# How crystals of three elements compare in elastic constant C33, shear modulus, elastic constant C13 and density of states near the Fermi level

For 15 crystals of three elements, we calculate the elastic constant C33, shear modulus, elastic constant C13 and density of states near the Fermi level with PBE, running the calculations in CP2K 2026.2, and collect the results in the table below.

| crystal | structure | C33 (GPa) | shear modulus (GPa) | C13 (GPa) | DOS within 0.2 eV of the Fermi level (states/eV per atom) |
|---|---|---|---|---|---|
| NbMoN2 | P-6m2 | 714.8 | 187.86 | 196 | 0.458 |
| HfTiC2 | P4/mmm | 521.8 | 184.41 | 114 | 0.143 |
| ScTaC2 | R-3m | 448.9 | 178.87 | 122 | 0.143 |
| Al2CuIr | P4/mmm | 195.3 | 72.43 | 140 | 0.284 |
| Al3CuPt | P3m1 | 292.0 | 69.65 | 62 | 0.206 |
| ZrZn2Al | P4/mmm | 165.3 | 67.39 | 61 | 0.332 |
| Al2PN | R-3m | 312.9 | 44.36 | 88 | 0.204 |
| TaAl6W | P4/mmm | 170.4 | 41.26 | 115 | 0.610 |
| TiNiSi2 | P4/mmm | 256.7 | 39.16 | 106 | 0.492 |
| CoPd2Si6 | I4/mmm | 169.2 | 38.17 | 121 | 0.245 |
| Pd8PI | P-4 | 131.7 | 31.93 | 99 | 0.486 |
| Y2GaAg | P4/mmm | 98.9 | 31.91 | 53 | 0.684 |
| Li2PtC2 | P-3m1 | 614.7 | 29.74 | 19 | 0.025 |
| ZrWTe8 | P422 | 75.4 | 19.45 | 10 | 0.317 |
| ScAuTe2 | R3m | 7.9 | 4.61 | 2 | 0.472 |

NbMoN2 has the highest elastic constant C33 in the table, 714.8 GPa, while ScAuTe2 has the lowest, 7.9 GPa. Where the shear modulus is higher, the elastic constant C33 tends to be higher too.

Compare ZrZn2Al with Li2PtC2. The shear modulus is higher for ZrZn2Al, 67.39 GPa against 29.74 GPa, and still the elastic constant C33 of ZrZn2Al is lower: 165.3 GPa against 614.7 GPa. The mean elastic constant C33 reaches 528.5 GPa in the 3 crystals that contain carbon and 215.9 GPa in the remaining crystals.